The following 13 crystals that contain fluorine were calculated with SevenNet-0, using SevenNet 0.13.0. For each crystal the table shows the volume per atom, elastic constant C12, elastic constant C44 and density.

```
crystal              volume per atom (Å³)  C12 (GPa)  C44 (GPa)  density (g/cm³)
MgZnIn4N4F4 (F-43m)                  14.6       71.9       32.2              5.5
ThNa2F6 (P-62m)                      13.6       41.3       22.2              5.3
Ba3Mg2CdB3O9F3 (R3)                  14.5       66.9       23.2              4.4
Na5LiF6 (P-3m1)                      12.2       37.8       29.5              2.7
SrCaNF (R3m)                         17.7       44.7       19.0              3.8
AgSbF4 (R-3m)                        15.7       63.8       16.0              5.4
Ag3Br2F (P-3m1)                      21.4       47.9        6.3              6.5
LaH2F (P6/mmm)                       17.6       42.4        4.9              3.8
K5LiF6 (P-3m1)                       17.7       42.2       18.3              2.5
K2LiAlF6 (Fm-3m)                     12.7       40.9       39.1              3.0
Ag2SnF6 (P-31m)                      16.3       42.0        7.4              5.1
Ca2SbF (P4/mmm)                      25.5       41.3       16.7              3.6
CdPtF6 (R-3m)                        17.1        9.6       21.4              5.1
```

Of all the crystals listed, K2LiAlF6 has the highest elastic constant C44, at 39.1 GPa. The lowest value belongs to LaH2F, at 4.9 GPa. The elastic constant C44 and the volume per atom tend to move in opposite directions here: a higher elastic constant C44 usually comes with a smaller volume per atom. The trend does not hold for Ca2SbF and LaH2F. The elastic constant C44 is 16.7 GPa for Ca2SbF and 4.9 GPa for LaH2F, while the volume per atom is 25.5 Å³ and 17.6 Å³ respectively, so the volume per atom of Ca2SbF is larger. Of the crystals in the table, 3 contain silver. Their mean elastic constant C44 is 9.9 GPa, while the others average 22.6 GPa.